**Table of distance to the site's neighbours, density of states near the Fermi level and substitution energy for titanium-doped crystals**

The following 8 titanium-doped crystals were calculated with r2SCAN, using the unnamed plane-wave code. For each crystal the table shows the distance to the site's neighbours, density of states near the Fermi level and substitution energy.

| crystal | crystal structure | defect | mean distance to neighbours (Å) | DOS within 0.4 eV of the Fermi level (states/eV per atom) | substitution energy (eV) |
|---|---|---|---|---|---|
| HfOs2 | P6_3/mmc | Ti-doped, cell of 36 atoms | 3.051 | 0.838 | 0.6 |
| ZrNi2Si2 | I4/mmm | Ti-doped, cell of 25 atoms | 2.955 | 0.607 | 1.1 |
| Al2WMo5 | P-4m2 | Ti-doped, cell of 32 atoms | 2.878 | 0.404 | -0.7 |
| Cu3SbS4 | I-42m | Ti-doped, cell of 32 atoms | 2.304 | 0.395 | -3.6 |
| TaN | WC type | Ti-doped, cell of 36 atoms | 2.224 | 0.221 | -0.6 |
| Hf8C5 | R-3m | Ti-doped, cell of 26 atoms | 2.164 | 0.377 | 0.1 |
| NbMoN2 | P-6m2 | Ti-doped, cell of 36 atoms | 2.164 | 0.420 | -4.4 |
| ZrHfH4 | Imma | Ti-doped, cell of 24 atoms | 1.980 | 0.230 | 0.4 |

Of all the crystals listed, Ti-doped HfOs2 has the highest density of states near the Fermi level, at 0.838 states/eV per atom. The lowest value belongs to Ti-doped TaN, at 0.221 states/eV per atom. The density of states near the Fermi level and the distance to the site's neighbours tend to go together in this table: a higher density of states near the Fermi level usually comes with a larger distance to the site's neighbours. Ti-doped NbMoN2 and Ti-doped Cu3SbS4 go against this trend. Ti-doped NbMoN2 has the higher density of states near the Fermi level of the two (0.420 states/eV per atom against 0.395 states/eV per atom), yet its distance to the site's neighbours (2.164 Å) is smaller than that of Ti-doped Cu3SbS4 (2.304 Å).

The defect energies given here are for neutral defects, with atoms exchanged with the pure elements.